**Calculated minimum direct gap, electron affinity, ionisation energy and surface energy relative to the bulk and H2 of films that contain silicon**

We calculated the minimum direct gap, electron affinity, ionisation energy and surface energy relative to the bulk and H2 of 10 films that contain silicon with PBE, using GPAW 26.7.0. The results are given in the table.

| crystal | crystal structure | film | minimum direct gap (eV) | electron affinity (eV) | ionisation energy (eV) | surface energy against bulk and H2 (J/m²) |
|---|---|---|---|---|---|---|
| Si3GeSn2(100) | Imm2 | 6.2 Å, H-capped | 0.898 | 3.69 | 4.590 | 0.2 |
| Si3Ge(010) | P2_1/m | 7.8 Å, H-capped | 1.950 | 3.19 | 4.861 | 0.2 |
| Si3Ge2Sn(11-20) | P3m1 | 6.1 Å, H-capped | 1.459 | 3.31 | 4.768 | 0.2 |
| Si2Sn(010) | Imm2 | 18.6 Å, H-capped | 0.528 | 3.95 | 4.445 | 0.3 |
| SiSn(110) | zinc blende | 10.7 Å, H-capped | 1.135 | 3.60 | 4.559 | 0.3 |
| Si2Ge(001) | C2/m | 13.5 Å, H-capped | 0.728 | 3.74 | 4.468 | 0.4 |
| SiGe(100) | Pmma | 7.9 Å, H-capped | 1.298 | 3.33 | 4.627 | 0.2 |
| Si7Ge(010) | Cmm2 | 19.0 Å, H-capped | 0.579 | 3.94 | 4.383 | 0.4 |
| SiGe2(001) | Cmcm | 9.9 Å, H-capped | 0.505 | 3.93 | 4.431 | 0.2 |
| Si3Sn(100) | Pmma | 6.0 Å, H-capped | 0.944 | 3.73 | 4.647 | 0.1 |

In general, a larger electron affinity goes with a smaller minimum direct gap, with some exceptions. For Si2Sn(010) and SiGe2(001) the order is not as expected. Si2Sn(010) has a larger electron affinity (3.95 eV against 3.93 eV) and a larger minimum direct gap (0.528 eV against 0.505 eV). Si2Sn(010) has the largest electron affinity, at 3.95 eV, and Si3Ge(010) the smallest, at 3.19 eV.